Below are the calculated elastic constant C12, elastic constant C33 and volume per atom of 10 crystals that contain hafnium. The calculations used MACE-MPA-0+D3(BJ) as implemented in MACE. Calculations of this kind do not show whether all of these crystals can be made, and some of them exist only on paper.

| crystal | structure | C12 (GPa) | C33 (GPa) | volume per atom (Å³) |
|---|---|---|---|---|
| HfZn2SnO6 | R3 | 111.5 | 210 | 11.6 |
| Zr2Hf3Se10 | P-3m1 | 13.8 | 39 | 24.2 |
| Zr2HfSnO8 | I-4 | 130.5 | 298 | 11.5 |
| ZrHfGe2O8 | I-4 | 152.7 | 319 | 10.5 |
| HfTiGe2O8 | I-4 | 157.2 | 281 | 10.0 |
| HfSiC2 | P6_3mc | 143.4 | 321 | 13.2 |
| ZrHfO4 | P-4m2 | 240.3 | 304 | 11.3 |
| HfZn2GeO6 | R3 | 143.2 | 204 | 10.9 |
| HfO2 | P4_2/nmc | 250.1 | 302 | 11.0 |
| HfSe2 | CdI2 type | 13.5 | 38 | 23.9 |

There is a general tendency for a higher elastic constant C33 to go with a higher elastic constant C12. A departure from this pattern is seen for HfSiC2 and HfO2. Their elastic constants C33 are 321 GPa and 302 GPa, so HfSiC2 has the higher elastic constant C33, but the elastic constants C12 are 143.4 GPa and 250.1 GPa, so the elastic constant C12 of HfSiC2 is lower. Of the crystals in the table, 7 contain oxygen. Their mean elastic constant C33 is 274 GPa, against 133 GPa for the others. Although the elastic constant C33 of Zr2HfSnO8 (298 GPa) is close to that of HfO2 (302 GPa), the two differ noticeably in elastic constant C12, with 130.5 GPa against 250.1 GPa.